I computed formation energies for 13 crystals that contain nitrogen with RPA@r2SCAN, using VASP. The results are in the table. Structural relaxation was done separately, with r2SCAN. Unlike the other columns, the mean atomic mass needs no calculation. The formula gives it.

\begin{tabular}{lrr}
\hline
crystal & formation energy (eV/atom) & mean atomic mass (u) \\
\hline
Zr3NbN4 (Pm-3m) & -1.64 & 53 \\
TaWMo2N4 (Amm2) & -0.50 & 77 \\
VN (rock salt) & -1.05 & 32 \\
Hf2SiN4 (P-3m1) & -0.95 & 63 \\
NbN (NiAs type) & -1.22 & 53 \\
B2AsN (Pmn2\_1) & 0.00 & 28 \\
InN (rock salt) & 0.11 & 64 \\
Nb4C3N (Fmm2) & -0.48 & 53 \\
MgHfN2 (I4\_1/amd) & -1.60 & 58 \\
HfTaVN3 (P-6) & -1.14 & 75 \\
MgHfN2 (P3m1) & -1.49 & 58 \\
ZrV3N4 (I4/mmm) & -1.17 & 38 \\
TiNbN2 (Pmm2) & -1.29 & 42 \\
\hline
\end{tabular}

The mean atomic mass and the formation energy show no clear connection here. Of all entries, InN has the highest formation energy (0.11 eV/atom) and Zr3NbN4 the lowest (−1.64 eV/atom). Hf2SiN4 and InN have nearly the same mean atomic mass, 63 u and 64 u, but clearly different formation energies: −0.95 eV/atom and 0.11 eV/atom.